This table gives calculated density of states near the Fermi level and work function for 12 films with (11-20) faces. The method is PW91, and the program is VASP. All calculations start from structures that had been relaxed with PBE.

| crystal | crystal structure | film | DOS within 0.2 eV of the Fermi level (states/eV per atom) | work function (eV) |
|---|---|---|---|---|
| Ti2C(11-20) | R-3m | 7.7 Å | 1.1 | 3.140 |
| TaS(11-20) | WC type | 9.8 Å | 0.7 | 4.052 |
| TaNbC2(11-20) | P-6m2 | 9.3 Å | 0.7 | 4.199 |
| La3ScGe3(11-20) | P-6m2 | 11.7 Å | 0.7 | 3.097 |
| FeNi(11-20) | R-3m | 8.8 Å | 1.1 | 4.340 |
| HfTaO4(11-20) | R-3m | 7.1 Å | 0.4 | 2.933 |
| Si5C(11-20) | P3m1 | 5.4 Å | 0.3 | 4.933 |
| MoP(11-20) | WC type | 6.5 Å | 0.8 | 4.606 |
| RhRu(11-20) | R-3m | 8.1 Å | 1.5 | 4.418 |
| AgAu(11-20) | R-3m | 8.8 Å | 0.3 | 4.630 |
| WMoC(11-20) | R3m | 7.5 Å | 0.7 | 4.190 |
| Si2GeC(11-20) | P3m1 | 10.4 Å | 0.2 | 4.349 |

In this table, the density of states near the Fermi level and the work function show no clear relation. Of all entries, Si5C(11-20) shows the largest work function and HfTaO4(11-20) the smallest work function.